Work function and density of states near the Fermi level of films that contain nickel

The table below lists the work function and density of states near the Fermi level of 11 films that contain nickel, all calculated with revPBE in SIESTA. The geometries entering these calculations come from an earlier relaxation with PBEsol.

\begin{tabular}{lrrrr}
\hline
crystal & crystal structure & film & work function (eV) & DOS within 0.2 eV of the Fermi level (states/eV per atom) \\
\hline
NiPtSi2(110) & P4mm & 6.9 Å & 4.723 & 0.276 \\
NiCu(100) & C2/m & 12.1 Å & 4.842 & 1.111 \\
CoNiPd(11-20) & P3m1 & 3.9 Å & 4.062 & 1.354 \\
Al2CoNi(010) & Pmc2\_1 & 14.8 Å & 4.040 & 0.586 \\
TiNi4W(100) & C2/m & 7.7 Å & 4.381 & 1.081 \\
Ni2Si(100) & Pnma & 7.4 Å & 4.358 & 0.653 \\
CoNiSi2(001) & P2\_1 & 4.4 Å & 4.522 & 0.546 \\
Ni2SiGe(010) & Pmc2\_1 & 16.9 Å & 3.990 & 0.431 \\
NiRuGe2(001) & P2\_1 & 9.5 Å & 4.194 & 0.585 \\
Fe3Ni(111) & Cu3Au type & 4.1 Å & 4.564 & 1.026 \\
CoNiSiGe(100) & P2\_1 & 4.5 Å & 4.339 & 0.613 \\
\hline
\end{tabular}

The largest work function in the table belongs to NiCu(100) (4.842 eV), the smallest to Ni2SiGe(010) (3.990 eV). The density of states near the Fermi level does not follow the work function in any recognisable way here. Although the work function is almost equal for CoNiPd(11-20) (4.062 eV) and Al2CoNi(010) (4.040 eV), the density of states near the Fermi level differs markedly, 1.354 states/eV per atom against 0.586 states/eV per atom. The 3 crystals that contain germanium have a mean work function of 4.174 eV, compared with 4.436 eV for the rest.